# Effective electron mass, band gap and effective hole mass across crystals that contain caesium

Here we collect 6 crystals that contain caesium. For each, the effective electron mass, band gap and effective hole mass were calculated with SCAN, using VASP. The crystal structures used here had been relaxed beforehand with r2SCAN. Whether every one of these crystals can be made is not something these calculations can answer. Some exist only as calculated structures.

```json
[
  {"crystal": "CsInMoS4", "structure": "F-43m", "electron mass (mₑ)": 0.984, "band gap (eV)": 1.08, "hole mass (mₑ)": 0.793},
  {"crystal": "Cs2Te3", "structure": "Cmc2_1", "electron mass (mₑ)": 0.419, "band gap (eV)": 0.73, "hole mass (mₑ)": 1.236},
  {"crystal": "CsKTiAg2Te4", "structure": "Pma2", "electron mass (mₑ)": 1.028, "band gap (eV)": 1.07, "hole mass (mₑ)": 0.421},
  {"crystal": "Cs2SnAs2", "structure": "Ibam", "electron mass (mₑ)": 0.210, "band gap (eV)": 1.18, "hole mass (mₑ)": 1.008},
  {"crystal": "Cs2PdF6", "structure": "Fm-3m", "electron mass (mₑ)": 3.194, "band gap (eV)": 2.91, "hole mass (mₑ)": 5.180},
  {"crystal": "CsLiMoS4", "structure": "F-43m", "electron mass (mₑ)": 2.977, "band gap (eV)": 1.79, "hole mass (mₑ)": 1.248}
]
```

There is a general tendency for the band gap to be larger in crystals whose effective hole mass is larger. Not every pair follows this. Although Cs2Te3 has a larger effective hole mass than CsInMoS4 (1.236 mₑ against 0.793 mₑ), its band gap is smaller (0.73 eV against 1.08 eV).

Although Cs2Te3 and CsLiMoS4 share nearly the same effective hole mass, 1.236 mₑ and 1.248 mₑ, they differ clearly in band gap, which is 0.73 eV for Cs2Te3 and 1.79 eV for CsLiMoS4. Cs2PdF6 has the largest band gap of the table, 2.91 eV. At the other end is Cs2Te3, with 0.73 eV.